# A worked example: distance to the site's neighbours and change in volume per atom in point defects in crystals that contain arsenic

Each row of the table is one of 14 point defects in crystals that contain arsenic, and the columns give the distance to the site's neighbours and change in volume per atom. These values were obtained by calculation with PET-OMat-S in UPET.

```
crystal	crystal structure	defect	mean distance to neighbours (Å)	change in volume (%)
In4Sb3As	P-43m	25% Sn	2.89	3.0
Li2MnCoAs2	P-4m2	Cd-doped, cell of 24 atoms	2.85	2.3
Ga5As4P	Cm	In-doped, cell of 30 atoms	2.63	1.5
Al7As4P3	C2	Mg-doped, cell of 28 atoms	2.56	1.5
GaAs	zinc blende	Ta-doped, cell of 32 atoms	2.52	1.2
Ga6Sb5As	Pmm2	Hg-doped, cell of 24 atoms	2.78	1.1
ZnSnAs2	I-42d	Ga-doped, cell of 32 atoms	2.52	0.7
BaNi2As2O8	R-3	Ir-doped, cell of 52 atoms	1.86	0.6
Al4SbAs3	P-43m	Si-doped, cell of 32 atoms	2.45	0.2
AlGa4InAs6	Cm	Si-doped, cell of 36 atoms	2.44	-0.2
BaCd2As2	P-3m1	8.33% Al	2.60	-0.5
TaNb3As2P2	Cm	Mo-doped, cell of 24 atoms	2.55	-0.8
Mn3CuAs2	P4mm	12.5% P	2.45	-1.3
In2AsP	R3m	Si-doped, cell of 28 atoms	2.39	-2.0
```

Of all the crystals listed, In4Sb3As with 25% Sn has the largest distance to the site's neighbours and Ir-doped BaNi2As2O8 the smallest distance to the site's neighbours, with 2.89 Å and 1.86 Å. A crystal with a larger change in volume per atom will, more often than not, also have a larger distance to the site's neighbours.

Ir-doped BaNi2As2O8 and Mo-doped TaNb3As2P2 run against this tendency. Ir-doped BaNi2As2O8 has the larger change in volume per atom of the two (0.6 % and −0.8 %), while its distance to the site's neighbours is smaller (1.86 Å and 2.55 Å). If we take only the crystals that contain antimony, there are 3 of them, and their mean distance to the site's neighbours is 2.71 Å. The remaining ones come to 2.49 Å.